Crystals that contain chromium: calculated shear modulus and volume per atom

We calculated the shear modulus and volume per atom of 14 crystals that contain chromium with PET-OMat-S as implemented in UPET 0.3.1, and the table that follows reports the values obtained.

```
crystal	shear modulus (GPa)	volume per atom (Å³)
CrFeB4 (P-6m2)	196.7	7.9
Eu2MnCrSb4 (Imm2)	28.1	26.3
TiCr2Mo (Heusler)	54.0	13.7
CrFeCN (P3m1)	28.4	9.5
ZrCr3B2 (P6/mmm)	90.1	11.4
ZrCr3N4 (Cmmm)	133.3	9.8
VCrP2 (P-3m1)	129.1	12.8
Cr3AlCd2S8 (R-3m)	26.9	19.7
KNaCr2F8 (Immm)	18.9	15.3
MnCrSeS (P3m1)	33.2	16.6
Mn2CrNi3P3 (Amm2)	78.7	11.5
TaCr5N6 (Cm)	166.8	8.6
Nb2Cr2SiC3 (P3m1)	111.3	11.3
Ti3CrN4 (P-6m2)	153.2	9.4
```

A general tendency emerges from the data, in that a smaller volume per atom is usually found in crystals with a higher shear modulus. Not all crystals follow the trend, as VCrP2 and CrFeCN show. The shear modulus is higher for VCrP2 (129.1 GPa versus 28.4 GPa), but the volume per atom of VCrP2, 12.8 Å³, is larger than that of CrFeCN, 9.5 Å³.

Eu2MnCrSb4 and CrFeCN have nearly the same shear modulus, 28.1 GPa and 28.4 GPa, but clearly different values of volume per atom, namely 26.3 Å³ and 9.5 Å³. For the 3 crystals that contain manganese, the mean shear modulus is 46.7 GPa, and for all other crystals in the table it is 100.8 GPa. Within the table, CrFeB4 has the highest shear modulus, at 196.7 GPa, while KNaCr2F8 has the lowest, at 18.9 GPa.